**Results for crystals of three elements: elastic constant C33 and formation energy**

Here we turn to 16 crystals of three elements. Their elastic constant C33 and formation energy, as listed in the table, come from calculations with LDA performed in the unnamed code.

| crystal | structure | C33 (GPa) | formation energy (eV/atom) |
|---|---|---|---|
| ScPO4 | I-4 | 111 | −3.089 |
| CaWO4 | I4_1/a | 148 | −2.966 |
| AlInO3 | R3c | 265 | −2.602 |
| Li8TiO6 | P6_3cm | 146 | −2.428 |
| Li8GeO6 | P6_3cm | 158 | −2.185 |
| HfTiN2 | P4/mmm | 675 | −2.091 |
| Mg5CdSe6 | P3m1 | 75 | −1.125 |
| Zr5Si2C3 | R-3m | 312 | −0.885 |
| Li3PSe4 | I-42m | 34 | −0.761 |
| TiSnS4 | I-4 | 46 | −0.745 |
| InPS4 | I-4 | 40 | −0.469 |
| Ga2AsP | R3m | 168 | −0.359 |
| FeNiPt2 | P4/mmm | 347 | −0.151 |
| KNaGa3 | I4/mmm | 50 | −0.142 |
| FeCo2Ni | P4/mmm | 302 | −0.011 |
| TaGeC2 | P6_3mc | 352 | 0.394 |

The elastic constant C33 gives little indication of the formation energy here. Splitting the table, one finds a mean elastic constant C33 of 88 GPa among the 4 crystals that contain phosphorus and of 240 GPa among the others. The elastic constant C33 ranges from 34 GPa for Li3PSe4 to 675 GPa for HfTiN2.